## Crystals that contain vanadium: computed net spin moments per atom

For 8 crystals that contain vanadium, the net spin moments per atom were calculated with PBEsol using CP2K. The values are given below. The structures used were not relaxed with the present method but had been relaxed earlier with r2SCAN. The mean atomic mass in the table is not a result of the calculations but follows directly from the formula.

```
crystal,structure,mean atomic mass (u),net moment per atom (μB)
TaVO4,Pmn2_1,49.3,0.330
Hf3VO8,P-4m2,59.5,0.083
VO2,I4/mmm,27.6,0.330
Hf2NbVO8,I-4,52.4,0.167
NbV3Se8,C2/m,73.1,0.336
NbVO4,P2_1,34.6,0.332
HfTi2VO8,Pm,37.8,0.083
Nb4VSe8,P6_3/mmc,81.1,0.142
```

When mean atomic mass is compared with net spin moment per atom, no clear pattern is found for these crystals. The mean net spin moment per atom is 0.111 μB for the 3 crystals that contain hafnium and 0.294 μB for all others in the table.